Data brief: density of states near the Fermi level, distance to the site's neighbours and change in volume per atom of point defects in crystals that contain platinum

Each row is one of 7 point defects in crystals that contain platinum. The columns give density of states near the Fermi level, distance to the site's neighbours and change in volume per atom. Every value was calculated with r2SCAN+D3(BJ), using the unnamed plane-wave code.

```
crystal	crystal structure	defect	DOS within 0.4 eV of the Fermi level (states/eV per atom)	mean distance to neighbours (Å)	change in volume (%)
PdPt5Se12	C2/m	As-doped, cell of 36 atoms	0.178	2.4732	-1.58
TaPt3Se4S4	P3m1	I-doped, cell of 36 atoms	0.200	2.9874	2.12
PtSe2	CdI2 type	Lu-doped, cell of 27 atoms	0.215	2.7306	6.39
PtTeSe	P3m1	16.7% P	0.244	2.4479	-1.75
Pt5Te2Se8	P-3m1	S-doped, cell of 45 atoms	0.272	2.4627	-0.15
VPt3S8	P-3m1	Bi-doped, cell of 36 atoms	0.300	2.6429	3.82
PtTe2	CdI2 type	As-doped, cell of 27 atoms	0.308	2.5711	-1.52
```

Knowing the density of states near the Fermi level of a crystal here says little about its distance to the site's neighbours. The 3 crystals that contain tellurium have a mean density of states near the Fermi level of 0.275 states/eV per atom. The others average 0.223 states/eV per atom. As-doped PtTe2 has the highest density of states near the Fermi level in the table: 0.308 states/eV per atom. As-doped PdPt5Se12 has the lowest: 0.178 states/eV per atom.